The table lists the product of resistivity and mean free path, lattice parameter a and Drude plasma energy of 8 crystals of space group P4/nmm, calculated with PBEsol in the unnamed plane-wave code.

\begin{tabular}{lrrr}
\hline
crystal & resistivity × mean free path (×10⁻¹⁶ Ω m²) & a (Å) & Drude plasma energy (eV) \\
\hline
TiVAs & 18.75 & 3.4146 & 3.061 \\
TaPt & 12.21 & 3.3337 & 5.125 \\
TaPd & 11.50 & 3.2782 & 4.934 \\
TiVN & 11.11 & 3.0126 & 4.830 \\
TaNi & 10.20 & 3.1288 & 4.886 \\
TiVC & 9.31 & 3.0488 & 4.160 \\
AuRh & 9.22 & 2.7675 & 4.853 \\
TaRh & 7.89 & 3.2533 & 5.656 \\
\hline
\end{tabular}

Of the crystals listed, TiVAs has the largest lattice parameter a (3.4146 Å) and AuRh the smallest (2.7675 Å). As a tendency, the lattice parameter a is larger for the crystals with a larger product of resistivity and mean free path.

TiVN and TaRh run against this tendency. The product of resistivity and mean free path is 11.11 ×10⁻¹⁶ Ω m² for TiVN and 7.89 ×10⁻¹⁶ Ω m² for TaRh, but the lattice parameter a of TiVN, 3.0126 Å, is smaller than that of TaRh, 3.2533 Å. The lattice parameter a increases steadily down the group in the series TaNi 3.1288 Å, TaPd 3.2782 Å, TaPt 3.3337 Å.